Computed density, minimum direct gap and mean nearest-neighbour distance for crystals of three elements

We calculated the density, minimum direct gap and mean nearest-neighbour distance of 7 crystals of three elements. The calculations used r2SCAN and were run in VASP. The formula alone gives the mean atomic mass. No calculation was needed for it.

| crystal | density (g/cm³) | mean atomic mass (u) | minimum direct gap (eV) | mean nearest-neighbour distance (Å) |
|---|---|---|---|---|
| AlGaO3 (R-3c) | 5.22 | 29 | 3.743 | 1.8435 |
| AlIn2As3 (Imm2) | 5.04 | 80 | 0.810 | 2.5174 |
| Cs2PdI6 (Fm-3m) | 4.92 | 126 | 0.214 | 3.0164 |
| CdZnS2 (Cm) | 4.50 | 60 | 1.996 | 2.3849 |
| KInS2 (R-3m) | 3.77 | 55 | 2.681 | 2.7895 |
| Sc3C2Cl (P-3m1) | 3.56 | 32 | 0.809 | 2.3544 |
| TiGeO4 (P312) | 2.42 | 31 | 4.585 | 1.7519 |

In general, a larger mean nearest-neighbour distance goes with a higher mean atomic mass. AlGaO3 and TiGeO4 go against this. AlGaO3 has a larger mean nearest-neighbour distance (1.8435 Å against 1.7519 Å), yet its mean atomic mass is lower (29 u against 31 u). The mean nearest-neighbour distance is largest for Cs2PdI6 (3.0164 Å) and smallest for TiGeO4 (1.7519 Å).